### Calculated electron affinity, ionisation energy, surface energy and minimum direct gap for films with (100) faces

The table lists the electron affinity, ionisation energy, surface energy and minimum direct gap of 9 films with (100) faces, calculated with PBEsol in GPAW.

\begin{tabular}{lrrrrrr}
\hline
crystal & crystal structure & film & electron affinity (eV) & ionisation energy (eV) & surface energy (J/m²) & minimum direct gap (eV) \\
\hline
MgSiO3(100) & Pnma & 7.4 Å & 3.1 & 6.5 & 1.59 & 3.4 \\
MgZn2O3(100) & Cmc2\_1 & 14.6 Å & 4.7 & 6.4 & 1.09 & 1.7 \\
MgZn5O6(100) & C2 & 9.7 Å & 4.7 & 6.2 & 1.07 & 1.5 \\
AlB2N3(100) & I-4m2 & 5.4 Å & 3.7 & 5.6 & 0.93 & 2.9 \\
Cd2SiSnP4(100) & I-4 & 14.4 Å & 4.1 & 5.0 & 0.83 & 0.9 \\
Al3SbAs2(100) & Imm2 & 10.3 Å & 4.6 & 5.2 & 0.72 & 0.9 \\
PbCl2(100) & Pnma & 7.5 Å & 2.9 & 5.7 & 0.43 & 2.8 \\
KC(100) & Immm & 9.3 Å & 0.8 & 3.8 & 0.30 & 3.1 \\
Te2Se(100) & C2 & 14.4 Å & 4.2 & 4.7 & 0.22 & 0.5 \\
\hline
\end{tabular}

At the top of the range of surface energy is MgSiO3(100) with 1.59 J/m². At the bottom is Te2Se(100) with 0.22 J/m². A higher ionisation energy mostly goes with a higher surface energy in this table. PbCl2(100) goes against this tendency. Its ionisation energy is higher than that of Cd2SiSnP4(100) (5.7 eV against 5.0 eV), yet its surface energy, 0.43 J/m², is lower than the 0.83 J/m² of Cd2SiSnP4(100).